## On the densities of states near the Fermi level of crystals of space group Cm

The following table gives the calculated densities of states near the Fermi level of 8 crystals of space group Cm. The calculations were carried out with SCAN in VASP 6.6.1. All calculations were performed on structures that had been relaxed with r2SCAN beforehand. Unlike the other quantities, the mean atomic mass follows from the formula and is not a calculated result.

```json
[
  {"crystal": "Ga2InBi2As", "mean atomic mass (u)": 125, "DOS within 0.2 eV of the Fermi level (states/eV per atom)": 0.088},
  {"crystal": "HfTiCN", "mean atomic mass (u)": 63, "DOS within 0.2 eV of the Fermi level (states/eV per atom)": 0.299},
  {"crystal": "Al3CuAg", "mean atomic mass (u)": 50, "DOS within 0.2 eV of the Fermi level (states/eV per atom)": 0.306},
  {"crystal": "TaNb2VC2", "mean atomic mass (u)": 74, "DOS within 0.2 eV of the Fermi level (states/eV per atom)": 0.315},
  {"crystal": "Ta3Ge3SnC", "mean atomic mass (u)": 111, "DOS within 0.2 eV of the Fermi level (states/eV per atom)": 0.344},
  {"crystal": "TiWN", "mean atomic mass (u)": 82, "DOS within 0.2 eV of the Fermi level (states/eV per atom)": 0.344},
  {"crystal": "TiTa3Nb2C3", "mean atomic mass (u)": 90, "DOS within 0.2 eV of the Fermi level (states/eV per atom)": 0.374},
  {"crystal": "VWN", "mean atomic mass (u)": 83, "DOS within 0.2 eV of the Fermi level (states/eV per atom)": 0.702}
]
```

For these crystals, knowledge of the mean atomic mass gives no clear indication of the density of states near the Fermi level.